The table below lists the surface energy, mean nearest-neighbour distance, density of states near the Fermi level and work function of 15 films that contain niobium, calculated with PBE in Quantum ESPRESSO.

```
crystal,crystal structure,film,surface energy (J/m²),mean nearest-neighbour distance (Å),DOS within 0.2 eV of the Fermi level (states/eV per atom),work function (eV)
NbC(0001),P6_3/mmc,4.4 Å,1.89,2.1488,0.5,3.5
NbN(11-20),WC type,10.4 Å,2.85,2.1706,0.5,4.1
Nb2MoCN2(11-20),P-6m2,4.4 Å,2.64,2.0877,0.8,3.9
Nb3AsP2(010),Imm2,5.1 Å,2.42,2.4786,0.9,4.5
Nb3B2(100),P4/mbm,12.4 Å,3.14,2.1794,0.5,3.9
TaNb3(110),Fm-3m,7.0 Å,2.17,2.8079,1.4,4.6
Nb2GeSe(100),Imm2,6.9 Å,1.76,2.5722,0.9,4.3
NbMo(100),Cmmm,8.1 Å,2.97,2.6816,1.1,3.8
TiNbCN(11-20),R3m,4.6 Å,2.92,2.0893,0.5,3.8
NbW(010),Cmmm,4.6 Å,2.65,2.6838,1.3,4.5
HfNbO4(001),P2_1/c,5.3 Å,1.03,1.9403,0.4,4.3
NbMnO4(100),I-4m2,5.9 Å,0.52,1.8693,0.1,5.9
Nb3VN4(11-20),P-6m2,5.8 Å,2.72,2.0560,0.7,4.0
NbSiC2(11-20),R3m,4.8 Å,1.74,1.8941,0.3,4.3
Nb3CN2(11-20),P-6m2,9.0 Å,2.71,2.1507,0.5,4.1
```

At 1.4 states/eV per atom, the density of states near the Fermi level of TaNb3(110) is the highest in the table, while NbMnO4(100) has the lowest, 0.1 states/eV per atom. In general, a larger mean nearest-neighbour distance goes with a higher density of states near the Fermi level in this table, though not in every case. This does not hold for NbN(11-20) and Nb2MoCN2(11-20). The mean nearest-neighbour distance of NbN(11-20) is larger (2.1706 Å against 2.0877 Å), while its density of states near the Fermi level is lower (0.5 states/eV per atom against 0.8 states/eV per atom). In the data for NbC(0001) and Nb3VN4(11-20), too, the tendency does not hold. The mean nearest-neighbour distance is larger for NbC(0001) (2.1488 Å) than for Nb3VN4(11-20) (2.0560 Å), yet the density of states near the Fermi level of NbC(0001) is lower, with 0.5 states/eV per atom against 0.7 states/eV per atom.